The cohesive energies of crystals that contain zinc from calculation

I ran PBEsol calculations in VASP for 7 crystals that contain zinc, and the table gives their cohesive energies. I took the structures from an earlier relaxation with r2SCAN. I did not calculate the mean atomic mass. It comes directly from the chemical formula.

| crystal | structure | cohesive energy (eV/atom) | mean atomic mass (u) |
|---|---|---|---|
| ZnBeSe2 | R3m | 3.594 | 58.08 |
| SrZn2O3 | Immm | 4.404 | 44.40 |
| ZnBeTe2 | R3m | 3.156 | 82.40 |
| HgZnTe2 | P-4m2 | 2.207 | 130.29 |
| ZnSiO3 | R3c | 5.468 | 28.29 |
| ZnGeO3 | R3c | 4.751 | 37.20 |
| ZnCN2 | R-3m | 5.198 | 26.35 |

In this set, ZnSiO3 has the highest cohesive energy and HgZnTe2 the lowest cohesive energy, with values of 5.468 eV/atom and 2.207 eV/atom. The cohesive energy and the mean atomic mass tend to move in opposite directions in this set. The tendency does not hold for ZnSiO3 and ZnCN2. With 5.468 eV/atom against 5.198 eV/atom, ZnSiO3 has the higher cohesive energy, but its mean atomic mass, 28.29 u, is higher than that of ZnCN2, 26.35 u. I split the table into the 3 crystals that contain oxygen and the others. The mean cohesive energy is 4.874 eV/atom in the first group and 3.539 eV/atom in the second.